On the band gaps of crystals of three elements

The following table holds calculated band gaps for 15 crystals of three elements. The calculations used PBE and were run in Elk 10.4.9. The structures entering these calculations are those obtained earlier by relaxation with rev-vdW-DF2. The mean atomic mass requires no calculation of the crystal. It follows from the formula alone.

| crystal | band gap (eV) | mean atomic mass (u) |
|---|---|---|
| W3MoSe8 (P-6m2) | 0.92 | 106.60 |
| WMoS4 (P-6m2) | 0.91 | 68.01 |
| WMoSe4 (P-6m2) | 0.89 | 99.28 |
| Ge4Se3S (Pm) | 0.85 | 69.94 |
| Mo2SeS3 (P3m1) | 0.80 | 61.18 |
| Mo2Se3S (P3m1) | 0.78 | 76.81 |
| WMo3Te8 (Pmm2) | 0.75 | 124.37 |
| WMoTe4 (P-6m2) | 0.75 | 131.70 |
| Sn4Se3S (Pm) | 0.64 | 92.98 |
| Al2PN (P-6m2) | 0.40 | 24.74 |
| NbWTe4 (P-6m2) | 0.00 | 131.19 |
| HfMoTe4 (P-6m2) | 0.00 | 130.81 |
| TiMoTe4 (P-6m2) | 0.00 | 109.04 |
| B2PN (P-6m2) | 0.00 | 16.65 |
| MoSbS3 (P3m1) | 0.00 | 62.78 |

The table shows no clear relation between band gap and mean atomic mass. The 6 crystals that contain selenium have a mean band gap of 0.81 eV, the others one of 0.31 eV.

Calculations with PBE generally yield band gaps smaller than the measured ones.